Exercise: net spin moments per atom for a set of crystals of three elements

The values in the table were not taken from experiment but calculated with HSE06 in the unnamed plane-wave code: they gave the net spin moments per atom of 10 crystals of three elements. Before these calculations, the crystal structures had been relaxed with PBEsol. Only the mean atomic mass was independent of the calculations, being fixed by the formula of each crystal.

| crystal | mean atomic mass (u) | net moment per atom (μB) |
|---|---|---|
| Rb3CeF6 (Fm-3m) | 51 | 0.100 |
| CaRuO3 (cubic perovskite) | 38 | 0.400 |
| RuPbO3 (cubic perovskite) | 71 | 0.400 |
| MnAlGe (P4/nmm) | 52 | 1.042 |
| V2NiO6 (P-1) | 29 | 0.222 |
| Co3InN (Pm-3m) | 61 | 0.601 |
| FeCO3 (R-3c) | 23 | 0.800 |
| ErRh3C (Pm-3m) | 98 | 0.601 |
| CdCoO2 (R-3m) | 51 | 0.750 |
| K6MnCl8 (Fm-3m) | 38 | 0.333 |

At one end of the range stood MnAlGe, with a net spin moment per atom of 1.042 μB, the largest net spin moment per atom in the table. At the other end stood Rb3CeF6, with 0.100 μB. Knowing the net spin moment per atom of a crystal in this set did not tell us much about its mean atomic mass.